We calculate the lattice parameter a and density of 13 crystals with the fcc structure with PBE+D3(BJ), using VASP 6.6.1, and collect the results in the table below.

| crystal | a (Å) | density (g/cm³) |
|---|---|---|
| Ag | 4.071 | 10.6 |
| Y | 4.987 | 4.8 |
| Ni | 3.477 | 9.3 |
| Co | 3.482 | 9.3 |
| Tc | 3.838 | 11.4 |
| B | 2.840 | 3.1 |
| Rh | 3.793 | 12.5 |
| Zr | 4.463 | 6.8 |
| Be | 3.093 | 2.0 |
| Sc | 4.543 | 3.2 |
| Ca | 5.438 | 1.7 |
| Ta | 4.182 | 16.4 |
| V | 3.761 | 6.4 |

The lattice parameter a ranges from 2.840 Å for B up to 5.438 Å for Ca. The lattice parameter a goes up and down with no clear dependence on the density.